Calculated effective electron mass and minimum direct gap of crystals that contain bromine

The table lists the effective electron mass and minimum direct gap of 9 crystals that contain bromine, calculated with PBEsol in FLEUR. All structures used here had previously been relaxed with PBE. The mean atomic mass given for each crystal follows from its formula alone.

```
crystal            electron mass (mₑ)  mean atomic mass (u)  minimum direct gap (eV)
Tl3I2Br (P-6m2)                 0.258                   158                      1.9
Tl3BrCl2 (P-6m2)                0.289                   127                      2.1
MgPb2Br6 (P-3m1)                0.529                   102                      2.8
Ca2PbBr6 (P-3m1)                0.687                    85                      3.3
NaBr (CsCl type)                0.287                    51                      3.4
RbSrIBr2 (P4/mmm)               0.372                    92                      3.8
RbBr (rock salt)                0.381                    83                      4.1
LiBr (rock salt)                0.340                    43                      4.7
SrBrF (P4/nmm)                  0.323                    62                      4.8
```

Of the crystals listed, SrBrF has the largest minimum direct gap (4.8 eV) and Tl3I2Br the smallest (1.9 eV). There is a broad tendency for the minimum direct gap to fall as the mean atomic mass rises, with some exceptions. Compare RbBr and NaBr: the mean atomic mass is higher for RbBr (83 u as opposed to 51 u), yet the minimum direct gap of RbBr is larger, at 4.1 eV against 3.4 eV.